We start with 6 crystals that contain gallium. Their Poisson's ratio, elastic constant C33 and elastic constant C11 were calculated with AM05 in VASP 6.6.1, and the table shows the results.

```
crystal,Poisson's ratio,C33 (GPa),C11 (GPa)
GaP (wurtzite),0.236,186.3,160.74
AlGa2As3 (I-4m2),0.243,107.5,132.11
AlGa2Sb3 (I-4m2),0.246,79.9,96.58
GaN (wurtzite),0.255,381.1,345.14
ScGaCu2O4 (P-3m1),0.349,432.7,211.31
GaInCu2O4 (P-3m1),0.360,405.7,184.02
```

The Poisson's ratio ranges from 0.236 for GaP up to 0.360 for GaInCu2O4. The Poisson's ratio follows the elastic constant C33 fairly well here. In most pairs of crystals, the one with the higher elastic constant C33 also has the higher Poisson's ratio. Not every pair follows this pattern. Compare GaP and AlGa2Sb3: GaP has the higher elastic constant C33, 186.3 GPa to 79.9 GPa, and still its Poisson's ratio, 0.236, is lower than the 0.246 of AlGa2Sb3.